The mean nearest-neighbour distance and band gap below were calculated for 7 crystals that contain fluorine with PBE, using VASP 6.6.1. The column of mean atomic mass follows directly from each formula.

| crystal | structure | mean atomic mass (u) | mean nearest-neighbour distance (Å) | band gap (eV) |
|---|---|---|---|---|
| SnF2 | fluorite | 52.24 | 2.5516 | 3.313 |
| Li3CuF6 | Pna2_1 | 19.84 | 1.9202 | 1.185 |
| V3O2F4 | Pmn2_1 | 28.98 | 1.9743 | 0.211 |
| NiAgF4 | Cmmm | 40.43 | 1.9905 | 0.000 |
| Ba3PbF8 | Pm-3m | 64.26 | 2.6462 | 5.428 |
| KNaCoF4 | I4mm | 28.14 | 2.1412 | 0.000 |
| NaTiTlF6 | F-43m | 43.25 | 2.0746 | 3.751 |

As mean nearest-neighbour distance rises, mean atomic mass mostly rises too. KNaCoF4 and NiAgF4 break the pattern. The mean nearest-neighbour distance of KNaCoF4 is larger (2.1412 Å against 1.9905 Å), but its mean atomic mass is lower (28.14 u against 40.43 u). The largest mean nearest-neighbour distance belongs to Ba3PbF8 (2.6462 Å), the smallest to Li3CuF6 (1.9202 Å).

PBE usually gives band gaps smaller than those measured.